We calculated the minimum direct gaps of 18 crystals that contain lead with GLLB-SC, using GPAW 26.7.0, and collect the values below. Before these calculations, all structures were relaxed with a different method, PBE. The mean atomic mass listed here is derived from the formula rather than calculated.

```
crystal            structure  mean atomic mass (u)  minimum direct gap (eV)
CaSn2PbO6             P4/mmm                 58.07                    4.152
PbTiO3                  P4mm                 60.61                    4.203
PbTiO3      cubic perovskite                 60.61                    3.101
ZrTiPb2O6               Imm2                 64.95                    4.496
PbZrO3                I4/mcm                 69.28                    4.313
PbZrO3      cubic perovskite                 69.28                    4.669
Cu2PbO2                 C2/c                 73.26                    2.648
CdPbS2                   R3m                 95.93                    3.151
CaPbSe2               P4/mmm                101.31                    1.371
CdPbSeS               P6_3mc                107.66                    2.286
ZnPb2Se2S                 Cm                111.63                    2.444
SiGe2PbTe5                Cm                113.17                    0.486
ZnPbTeSe                 R3m                119.79                    2.319
Pb2SeS                  Pmm2                131.36                    1.161
BaPbAsI                 Pmm2                136.59                    1.769
PbIBr                 P4/nmm                138.00                    3.286
Pb4TeSe2S                 Pm                143.30                    2.043
Pb3TeSe2                Immm                151.19                    1.058
```

Of all entries, PbZrO3 (cubic perovskite) has the largest minimum direct gap, 4.669 eV, and SiGe2PbTe5 the smallest, 0.486 eV. In most pairs of crystals, the one with the higher mean atomic mass has the smaller minimum direct gap. An exception appears between PbIBr (mean atomic mass 138.00 u, minimum direct gap 3.286 eV) and CaPbSe2 (mean atomic mass 101.31 u, minimum direct gap 1.371 eV). The mean atomic mass is higher for PbIBr, but its minimum direct gap is larger. ZnPb2Se2S and SiGe2PbTe5 nearly match in mean atomic mass (111.63 u and 113.17 u). In minimum direct gap they are clearly apart, with 2.444 eV for ZnPb2Se2S and 0.486 eV for SiGe2PbTe5. Crystals that contain zirconium (3 in the table) reach a mean minimum direct gap of 4.493 eV, compared with 2.365 eV for the rest.